The table lists the distance to the site's neighbours and change in volume per atom of 8 point defects in crystals that contain arsenic, all calculated with PBEsol+D3 in SIESTA 5.4.2.

```
crystal,crystal structure,defect,mean distance to neighbours (Å),change in volume (%)
Ga3SbAs2,P3m1,16.7% Sn,2.808,5.20
Al2Ga5Sb4As3,R3m,25% Te,2.710,1.63
GaIn3SbAs3,Pmm2,"8.33% Te, +1% biaxial strain in the (001) plane",2.832,1.44
Ga3In3As5P,Pmm2,20% S,2.550,0.78
Mg2AsI,P3m1,"11.1% Te, −0.75% biaxial strain in the (0001) plane",2.777,0.29
In2AsN,Pmn2_1,"12.5% S, +2.4% biaxial strain in the (001) plane",2.652,-0.50
NaBeAs,P6_3/mmc,12.5% Cd,3.035,-0.84
Al2Ga3Sb4As,Imm2,12.5% Se,2.580,-1.05
```

The distance to the site's neighbours ranges from 2.550 Å for Ga3In3As5P with 20% S to 3.035 Å for NaBeAs with 12.5% Cd. As far as this table goes, the distance to the site's neighbours does not follow the change in volume per atom in any clear way.